Listed are 9 crystals of the Cu3Au type that contain nickel with their mean nearest-neighbour distance, longitudinal speed of sound and Poisson's ratio, each calculated with MEAM in LAMMPS.

```json
[
  {"crystal": "NiPd3", "mean nearest-neighbour distance (Å)": 2.70, "longitudinal speed of sound (km/s)": 4.9, "Poisson's ratio": 0.366},
  {"crystal": "NiCu3", "mean nearest-neighbour distance (Å)": 2.54, "longitudinal speed of sound (km/s)": 5.1, "Poisson's ratio": 0.325},
  {"crystal": "Ni3Pd", "mean nearest-neighbour distance (Å)": 2.58, "longitudinal speed of sound (km/s)": 5.5, "Poisson's ratio": 0.316},
  {"crystal": "MnNi3", "mean nearest-neighbour distance (Å)": 2.52, "longitudinal speed of sound (km/s)": 5.6, "Poisson's ratio": 0.321},
  {"crystal": "Ni3Cu", "mean nearest-neighbour distance (Å)": 2.51, "longitudinal speed of sound (km/s)": 5.7, "Poisson's ratio": 0.299},
  {"crystal": "TiNi3", "mean nearest-neighbour distance (Å)": 2.57, "longitudinal speed of sound (km/s)": 5.8, "Poisson's ratio": 0.304},
  {"crystal": "FeNi3", "mean nearest-neighbour distance (Å)": 2.51, "longitudinal speed of sound (km/s)": 6.0, "Poisson's ratio": 0.281},
  {"crystal": "CoNi3", "mean nearest-neighbour distance (Å)": 2.50, "longitudinal speed of sound (km/s)": 6.0, "Poisson's ratio": 0.292},
  {"crystal": "Co3Ni", "mean nearest-neighbour distance (Å)": 2.50, "longitudinal speed of sound (km/s)": 6.2, "Poisson's ratio": 0.298}
]
```

As a tendency, crystals whose mean nearest-neighbour distance is larger have a lower longitudinal speed of sound. An exception is TiNi3: its mean nearest-neighbour distance is larger than that of MnNi3 (2.57 Å against 2.52 Å), yet its longitudinal speed of sound is higher (5.8 km/s against 5.6 km/s).